Listed are 8 crystals that contain oxygen and their band gap and effective electron mass. The calculations used LDA and were carried out in VASP. Relaxation of the structures was done earlier, using PBEsol. The mean atomic mass is given for reference. It is derived from the formula, not computed.

<table>
<tr><th>crystal</th><th>structure</th><th>mean atomic mass (u)</th><th>band gap (eV)</th><th>electron mass (mₑ)</th></tr>
<tr><td>YTaO4</td><td>Pmn2_1</td><td>56</td><td>4.328</td><td>0.965</td></tr>
<tr><td>NaLaHf2O6</td><td>I-42m</td><td>61</td><td>3.927</td><td>1.181</td></tr>
<tr><td>La2Zr2O7</td><td>Fd-3m</td><td>52</td><td>3.850</td><td>0.965</td></tr>
<tr><td>ZnSi2GeO7</td><td>C2</td><td>28</td><td>3.612</td><td>0.388</td></tr>
<tr><td>ZrHfSi2O8</td><td>Amm2</td><td>38</td><td>2.789</td><td>0.402</td></tr>
<tr><td>AgAuRe2O8</td><td>I-4</td><td>67</td><td>1.062</td><td>0.774</td></tr>
<tr><td>MoTe2O9</td><td>Cmmm</td><td>41</td><td>0.477</td><td>0.374</td></tr>
<tr><td>SnO2</td><td>P2_1/c</td><td>50</td><td>0.459</td><td>0.204</td></tr>
</table>

In most pairs of crystals, the one with the larger effective electron mass also has the larger band gap. Compare AgAuRe2O8 with ZnSi2GeO7. With 0.774 mₑ against 0.388 mₑ, AgAuRe2O8 has the larger effective electron mass. Its band gap, however, is smaller, at 1.062 eV against 3.612 eV. Among these crystals, YTaO4 has the largest band gap (4.328 eV) and SnO2 the smallest band gap (0.459 eV).